For 11 crystals of four elements, we calculated the band gap and effective hole mass with optB88-vdW, using CP2K, and collect the results here. Before these calculations, the crystal structures were relaxed with PBE. Unlike the other columns, the mean atomic mass follows directly from the formula.

| crystal | structure | band gap (eV) | mean atomic mass (u) | hole mass (mₑ) |
|---|---|---|---|---|
| Al6Sb2As3P | P3m1 | 0.41 | 55.10 | 0.272 |
| AlGaBN3 | P3m1 | 3.14 | 24.92 | 0.628 |
| Al2GaB2N5 | R3m | 3.06 | 21.53 | 0.664 |
| Sc2Ga2InN5 | R-3m | 0.97 | 41.42 | 0.718 |
| AlGaB2N4 | P3m1 | 3.67 | 21.79 | 0.808 |
| Ba2TiSnO6 | P4/mmm | 1.99 | 53.72 | 1.132 |
| MgZn3Si4N8 | P1 | 3.36 | 27.80 | 1.134 |
| Mg3ZnSi4N8 | P1 | 3.67 | 22.67 | 1.194 |
| NaScHf2O6 | I-42m | 3.12 | 52.09 | 1.279 |
| AlGaPN | I2_12_12_1 | 1.76 | 35.42 | 1.623 |
| ZrHfTi2O8 | Pm | 2.07 | 41.12 | 2.029 |

Comparing band gap with effective hole mass across the table reveals no clear pattern. Of all entries, ZrHfTi2O8 has the largest effective hole mass, at 2.029 mₑ, and Al6Sb2As3P the smallest, at 0.272 mₑ. Some of these crystals exist only on paper, and calculations like these cannot tell which ones can be made.